Using VASP with r2SCAN, we computed the maximum atomic spin moment and degree of spin polarisation near the Fermi level of 15 crystals of space group Pmmm, and the table reports the results. All structures used here were relaxed beforehand with PBEsol. The mean atomic mass in the table is not a result of the calculations but follows directly from the formula.

```
crystal	mean atomic mass (u)	max. spin moment of an atom (μB)	degree of spin polarisation (%)
ErTiC4	44	2.67	45
AlCoRh	63	2.20	50
MnCu3	61	3.85	32
MnCoNi5Pt	75	3.60	63
AlFePdRh	73	3.20	46
MgFePb2O4	70	3.19	17
MnCoNi5Au	76	3.56	61
Fe3Co3Pt2	92	3.06	61
Sr2CaFeO4	42	3.46	36
MnFe2Ni3	57	3.41	50
FeCoAuPd	105	3.28	65
Fe2Co3Ni2Pt	75	3.01	55
Mn2Ni5Pt	75	3.64	14
FeNiPdPt	104	3.40	59
TaCoAgRu	112	1.24	58
```

As a rule, though not without exceptions, the crystals with the higher mean atomic masses also show the higher degrees of spin polarisation near the Fermi level. Mn2Ni5Pt runs against this trend. Its mean atomic mass is higher than that of MnFe2Ni3 (75 u against 57 u), yet its degree of spin polarisation near the Fermi level is lower (14 % against 50 %). The 7 crystals that contain cobalt have a mean degree of spin polarisation near the Fermi level of 59 %, the others one of 37 %.